**Calculated mean nearest-neighbour distance and formation energy, crystals of space group Cmmm**

For 15 crystals of space group Cmmm I ran SevenNet-0 calculations in SevenNet 0.13.0. The table gives the resulting mean nearest-neighbour distance and formation energy. I took the mean atomic mass from the formula, not from the calculations.

<table>
<tr><th>crystal</th><th>mean nearest-neighbour distance (Å)</th><th>formation energy (eV/atom)</th><th>mean atomic mass (u)</th></tr>
<tr><td>W5Mo</td><td>2.756</td><td>−0.011</td><td>169</td></tr>
<tr><td>WMo3</td><td>2.729</td><td>−0.014</td><td>118</td></tr>
<tr><td>InAu3BiSb</td><td>2.869</td><td>−0.036</td><td>173</td></tr>
<tr><td>WMo</td><td>2.713</td><td>−0.037</td><td>140</td></tr>
<tr><td>Ge3SnS4</td><td>2.730</td><td>−0.200</td><td>58</td></tr>
<tr><td>YGa7N8</td><td>2.097</td><td>−0.275</td><td>43</td></tr>
<tr><td>ZnPt3S6</td><td>2.386</td><td>−0.300</td><td>84</td></tr>
<tr><td>SnPb3S4</td><td>2.977</td><td>−0.504</td><td>109</td></tr>
<tr><td>ZrHfCo4Si4</td><td>2.369</td><td>−0.813</td><td>62</td></tr>
<tr><td>Bi4TeSO4</td><td>2.546</td><td>−0.956</td><td>106</td></tr>
<tr><td>Zn2SnO4</td><td>1.986</td><td>−1.516</td><td>45</td></tr>
<tr><td>Ti4CN3</td><td>2.128</td><td>−1.606</td><td>31</td></tr>
<tr><td>Hf4CN3</td><td>2.272</td><td>−1.637</td><td>96</td></tr>
<tr><td>TiSnO4</td><td>2.001</td><td>−2.366</td><td>38</td></tr>
<tr><td>Sr3HfTi2O9</td><td>2.129</td><td>−3.245</td><td>45</td></tr>
</table>

The mean atomic mass and the formation energy tend to rise together in this table. One exception: Hf4CN3 has a higher mean atomic mass than YGa7N8, 96 u against 43 u, but its formation energy is lower, −1.637 eV/atom against −0.275 eV/atom. Of all entries, W5Mo has the highest formation energy (−0.011 eV/atom) and Sr3HfTi2O9 the lowest (−3.245 eV/atom).